This table collects calculated distance to the site's neighbours, maximum atomic spin moment, maximum gap near the Fermi level and change in volume per atom for 8 point defects in crystals that contain nitrogen. All values come from r2SCAN+D3(BJ) calculations carried out in the unnamed plane-wave code.

```
crystal       crystal structure                      defect  mean distance to neighbours (Å)  max. spin moment of an atom (μB)  max. gap near the Fermi level (eV)  change in volume (%)
AlN                    wurtzite  Li-doped, cell of 72 atoms                             2.04                             0.454                               4.221                   0.5
MgGeN2                   Pna2_1  In-doped, cell of 32 atoms                             2.10                             0.207                               2.884                   2.8
Si3N4                    P6_3/m   C-doped, cell of 42 atoms                             1.81                             0.402                               2.815                   1.0
Mg2PN3                   Cmc2_1  In-doped, cell of 48 atoms                             2.31                             0.165                               2.489                   1.9
Ge3N4                      P31c  Nb-doped, cell of 28 atoms                             1.97                             0.470                               2.238                   2.8
GaN                 zinc blende  Ag-doped, cell of 32 atoms                             2.17                             0.364                               1.308                   1.9
ScAlGa2In2N6                 Cm   C-doped, cell of 36 atoms                             2.14                             0.363                               0.832                   0.6
BaHfN2                   P4/nmm  Si-doped, cell of 32 atoms                             2.53                             0.331                               0.447                   4.2
```

A larger distance to the site's neighbours generally goes with a smaller maximum atomic spin moment in this table, with some exceptions. Compared with In-doped MgGeN2, Ag-doped GaN has the larger distance to the site's neighbours (2.17 Å against 2.10 Å) and yet the larger maximum atomic spin moment (0.364 μB against 0.207 μB). At one end of the range stands Si-doped BaHfN2, with a distance to the site's neighbours of 2.53 Å. At the other stands C-doped Si3N4, with 1.81 Å.